Calculations with PET-OMat-S in UPET gave the elastic constant C44, elastic constant C11 and minimum optical phonon frequency of the 17 crystals of three elements shown below.

```
crystal    structure  C44 (GPa)  C11 (GPa)  min. optical phonon at Γ (cm⁻¹)
CaZrCo10      P6/mmm      49.81      163.9                            21.13
Al2BiP          P3m1      24.72       88.2                            26.78
Ti4Ni7Ge6      Im-3m      57.87      231.4                            29.11
Nb4FeS8        F-43m      25.91       89.1                            33.30
VRu4Ge           P-6      95.34      257.9                            43.93
ZnRu3N         Pm-3m     103.07      429.4                            51.90
Co3Ni2Pd2        R3m      67.71      322.8                            52.50
Fe3Co2Pt3      P-4m2      91.43      198.9                            80.19
ScGa5N6        P-4m2      90.72      311.0                            86.50
NiAgIr2       P4/mmm     105.07      323.7                            94.46
NiWF6            R-3      32.58       44.1                           100.88
Si6SnC           R3m      47.18      167.1                           104.45
LiCd2Ru      Heusler      56.88      102.5                           128.23
NiIrSi2         P4mm     109.10      175.2                           130.64
FeCoPd2        F-43m      73.35      135.4                           136.75
AlFe3O6           R3      90.77      346.1                           180.46
FeCoSi         P-3m1      70.74      341.3                           183.01
```

- The elastic constant C44 ranges from 24.72 GPa for Al2BiP to 109.10 GPa for NiIrSi2.
- A higher elastic constant C11 generally goes with a higher elastic constant C44.
- FeCoSi and NiIrSi2 depart from this. FeCoSi has the higher elastic constant C11 (341.3 GPa against 175.2 GPa), yet its elastic constant C44 is lower (70.74 GPa against 109.10 GPa).
- Co3Ni2Pd2 and NiAgIr2 have nearly the same elastic constant C11, 322.8 GPa and 323.7 GPa, but clearly different elastic constants C44, 67.71 GPa and 105.07 GPa.